**Calculated values of band gap, lattice parameter a and formation energy across crystals of space group P4/mmm that contain hydrogen**

For 6 crystals of space group P4/mmm that contain hydrogen, we calculated the band gap, lattice parameter a and formation energy with PBE, using SIESTA 5.4.2, and the results are collected in the table below. The mean atomic mass is included for reference and is obtained from the formula alone, not from the calculations.

\begin{tabular}{lrrrr}
\hline
crystal & band gap (eV) & mean atomic mass (u) & a (Å) & formation energy (eV/atom) \\
\hline
InH2F & 0.00 & 34.0 & 3.810 & -0.6680 \\
YH2F & 2.56 & 27.5 & 4.259 & -1.6213 \\
LaH2F & 2.11 & 40.0 & 4.620 & -1.5251 \\
CaMgH4 & 0.00 & 11.4 & 3.590 & -0.3723 \\
ScH2F & 2.22 & 16.5 & 3.895 & -1.5348 \\
Mg2AsH & 0.00 & 31.1 & 4.290 & -0.4127 \\
\hline
\end{tabular}

The values of the lattice parameter a span from 3.590 Å, found for CaMgH4, to 4.620 Å, found for LaH2F. Crystals with a higher mean atomic mass tend to have a larger lattice parameter a as well. The trend does not hold for InH2F and YH2F. Although the mean atomic mass of InH2F, 34.0 u, is higher than that of YH2F, 27.5 u, its lattice parameter a is smaller, at 3.810 Å against 4.259 Å. The series ScH2F 3.895 Å, YH2F 4.259 Å, LaH2F 4.620 Å differs only in one element, which descends its group, and the lattice parameter a rises with each step.